**Calculated volume per atom and formation energy of crystals of space group P-3m1 that contain nitrogen**

The values below are calculated with PBEsol in VASP 6.6.1 and cover the volume per atom and formation energy of 12 crystals of space group P-3m1 that contain nitrogen.

```
crystal    volume per atom (Å³)  formation energy (eV/atom)
HfTiVN3                    9.73                       -1.67
HfTiNbN3                  10.40                       -1.71
ZrHf5C2N4                 11.73                       -1.66
HfTiTaN3                  10.41                       -1.66
Hf4Al2CN                  15.80                       -0.98
ZrHf2WN4                  11.35                       -1.24
ScInBN3                   12.47                       -0.19
Ti4AlInN2                 13.45                       -1.26
Hf6C5N                    12.08                       -1.22
ZrTi2WN4                  10.29                       -1.30
YScInN3                   12.66                       -1.24
Ti4NbCrN6                  9.35                       -1.60
```

In most cases, the crystal with the higher formation energy also has the larger volume per atom. The tendency does not hold for Hf6C5N and Ti4AlInN2. With a formation energy of -1.22 eV/atom, Hf6C5N exceeds Ti4AlInN2 (-1.26 eV/atom) in this respect, but its volume per atom of 12.08 Å³ is smaller than that of Ti4AlInN2, which is 13.45 Å³. In the series HfTiVN3 9.73 Å³, HfTiNbN3 10.40 Å³, HfTiTaN3 10.41 Å³, where only one element moves down its group, the volume per atom rises at every step. Of all crystals listed, Hf4Al2CN shows the largest volume per atom, at 15.80 Å³, while Ti4NbCrN6 shows the smallest, at 9.35 Å³. Separating the 3 crystals that contain carbon from the rest gives mean values of volume per atom of 13.20 Å³ and 11.12 Å³, respectively.